# A look at ionisation energy, surface energy and electron affinity across films with (100) faces that contain arsenic

Here are 8 films with (100) faces that contain arsenic, and for each one we've got the ionisation energy, surface energy and electron affinity, computed with PBE using GPAW.

```
crystal          crystal structure    film  ionisation energy (eV)  surface energy (J/m²)  electron affinity (eV)
In3SbAsP(100)                 Imm2  11.1 Å                     4.7                   0.43                     4.2
Ga3In2As5(100)                Imm2   6.3 Å                     5.0                   0.54                     4.5
Ga2BAs3(100)                  Imm2   7.6 Å                     4.9                   0.54                     4.3
Al3SbAs2(100)                I-4m2   8.3 Å                     5.0                   0.62                     4.2
AlGa2As3(100)                I-4m2  10.2 Å                     5.1                   0.63                     4.2
B3AsN2(100)                   Imm2   5.7 Å                     5.8                  -0.75                     3.2
Al2GaSbAs2(100)              I-4m2   6.3 Å                     4.9                   0.62                     4.8
Al2GaAs2P(100)               I-4m2   4.0 Å                     5.4                   0.61                     3.5
```

Crystals with a higher ionisation energy mostly have a smaller electron affinity. One exception is Ga3In2As5(100) against In3SbAsP(100): Ga3In2As5(100) has the higher ionisation energy (5.0 eV versus 4.7 eV), but its electron affinity is larger, 4.5 eV versus 4.2 eV. Averaged over the 3 crystals that contain antimony, electron affinity comes to 4.4 eV. For all the others it's 3.9 eV. The largest electron affinity in the table belongs to Al2GaSbAs2(100), at 4.8 eV, and the smallest to B3AsN2(100), at 3.2 eV.